### Point defects in crystals that contain sulfur compared by outward shift of the neighbours and maximum shift of a host atom

The table lists outward shift of the neighbours and maximum shift of a host atom for 14 point defects in crystals that contain sulfur, all calculated at the PBE+D3(BJ) level with the unnamed code.

\begin{tabular}{lrrrr}
\hline
crystal & crystal structure & defect & mean outward shift of neighbours (Å) & max. shift of a host atom (Å) \\
\hline
NbW3S8 & Pmm2 & W vacancy (site 2 of 3), cell of 23 atoms & 0.02 & 0.091 \\
Hf3Se5S & P3m1 & Se vacancy (site 4 of 5), cell of 35 atoms & 0.05 & 0.049 \\
WMoTe2S2 & P-6m2 & S vacancy, cell of 23 atoms & -0.02 & 0.040 \\
Zr2SeS3 & P3m1 & Se-on-S antisite (site 3 of 3), cell of 54 atoms & 0.03 & 0.034 \\
SnS2 & P6\_3mc & Sn vacancy, cell of 23 atoms & -0.01 & 1.061 \\
Mo4Te3Se4S & P3m1 & Se-on-S antisite, cell of 48 atoms & 0.04 & 0.039 \\
NbMoS4 & P-6m2 & S vacancy (next to 3 Nb), +3\% biaxial strain in the (0001) plane, cell of 23 atoms & 0.15 & 0.399 \\
TaNbTe2S2 & P-6m2 & Nb vacancy, cell of 23 atoms & -0.04 & 0.095 \\
ScBiTe2S & R3m & S vacancy (6-fold site), cell of 29 atoms & 0.15 & 0.204 \\
WMo3Te7S & Pm & Te vacancy (site 4 of 7), cell of 47 atoms & -0.08 & 0.193 \\
WMoSe2S2 & P3m1 & Mo vacancy (next to 6 Se), cell of 35 atoms & -0.10 & 0.118 \\
In4Te2SeS & P3m1 & Te vacancy (site 1 of 2), cell of 31 atoms & -0.36 & 0.374 \\
HfSn3S8 & Cm & S vacancy (site 1 of 8), cell of 23 atoms & 0.03 & 0.551 \\
W3MoS8 & Imm2 & S vacancy (site 2 of 4), cell of 23 atoms & -0.04 & 0.052 \\
\hline
\end{tabular}

At 1.061 Å, the maximum shift of a host atom of the Sn vacancy in SnS2 is the largest in the set, while the Se-on-S antisite in Zr2SeS3 sits at the bottom with 0.034 Å. For these entries, maximum shift of a host atom and outward shift of the neighbours appear unrelated.